# Volume per atom, density and density of states near the Fermi level computed for crystals of space group I-4m2 that contain germanium

The following table gives calculated values of volume per atom, density and density of states near the Fermi level for 7 crystals of space group I-4m2 that contain germanium. All calculations used revTPSS and were run in VASP 6.6.1.

| crystal | volume per atom (Å³) | density (g/cm³) | DOS within 0.2 eV of the Fermi level (states/eV per atom) |
|---|---|---|---|
| SrCuAuGe2 | 19.183 | 8.5 | 0.3 |
| SrCuAgGe2 | 19.172 | 7.0 | 0.3 |
| Ge4C | 18.234 | 5.5 | 0.1 |
| SrZnCuGe2 | 18.283 | 6.6 | 0.2 |
| Ge5Sn | 25.087 | 5.3 | 0.0 |
| SrCuPdGe2 | 18.491 | 7.2 | 0.5 |
| Ge5Pb | 26.036 | 6.1 | 0.1 |

Reading down the density column, the highest value is that of SrCuAuGe2, 8.5 g/cm³, and the lowest value is that of Ge5Sn, 5.3 g/cm³. As a rule, though not without exception, a crystal with a higher density also has a higher density of states near the Fermi level. An exception: SrCuAuGe2 has a higher density than SrCuPdGe2 (8.5 g/cm³ and 7.2 g/cm³), but the density of states near the Fermi level of SrCuAuGe2, 0.3 states/eV per atom, is lower than that of SrCuPdGe2, 0.5 states/eV per atom.